Table of computed density and volume per atom for crystals that contain titanium

We compute the density and volume per atom of 9 crystals that contain titanium with PBE, using the unnamed code, and collect the results in the table below. The mean atomic mass column reflects the composition only and is not a result of the calculations. PBE typically overestimates volumes slightly, so the resulting densities come out slightly low.

```json
[
  {"crystal": "Li2TiO2", "structure": "P4/mmm", "mean atomic mass (u)": 18.7, "density (g/cm³)": 2.3, "volume per atom (Å³)": 13.7},
  {"crystal": "Ti2NbC3", "structure": "P6/mmm", "mean atomic mass (u)": 37.4, "density (g/cm³)": 5.8, "volume per atom (Å³)": 10.8},
  {"crystal": "Ti2Cl", "structure": "P-3m1", "mean atomic mass (u)": 43.7, "density (g/cm³)": 3.6, "volume per atom (Å³)": 20.0},
  {"crystal": "SrTi", "structure": "CsCl type", "mean atomic mass (u)": 67.7, "density (g/cm³)": 3.7, "volume per atom (Å³)": 30.1},
  {"crystal": "TiMoGe4", "structure": "Cmmm", "mean atomic mass (u)": 72.4, "density (g/cm³)": 7.6, "volume per atom (Å³)": 15.8},
  {"crystal": "TiIn4", "structure": "I4/mmm", "mean atomic mass (u)": 101.4, "density (g/cm³)": 6.7, "volume per atom (Å³)": 25.2},
  {"crystal": "TiCdTe3", "structure": "cubic perovskite", "mean atomic mass (u)": 108.6, "density (g/cm³)": 5.7, "volume per atom (Å³)": 31.4},
  {"crystal": "TiSnTe3", "structure": "P4/mmm", "mean atomic mass (u)": 109.9, "density (g/cm³)": 4.5, "volume per atom (Å³)": 40.6},
  {"crystal": "TiPb2", "structure": "P6/mmm", "mean atomic mass (u)": 154.1, "density (g/cm³)": 9.9, "volume per atom (Å³)": 25.8}
]
```

The mean atomic mass and the volume per atom follow a common trend: where the mean atomic mass is higher, the volume per atom is usually larger too. TiIn4 and SrTi illustrate a departure: the mean atomic mass is 101.4 u for TiIn4 and 67.7 u for SrTi, but the volume per atom of TiIn4 (25.2 Å³) is smaller than that of SrTi (30.1 Å³). Of all entries, TiSnTe3 shows the largest volume per atom, at 40.6 Å³, while Ti2NbC3 shows the smallest volume per atom, at 10.8 Å³.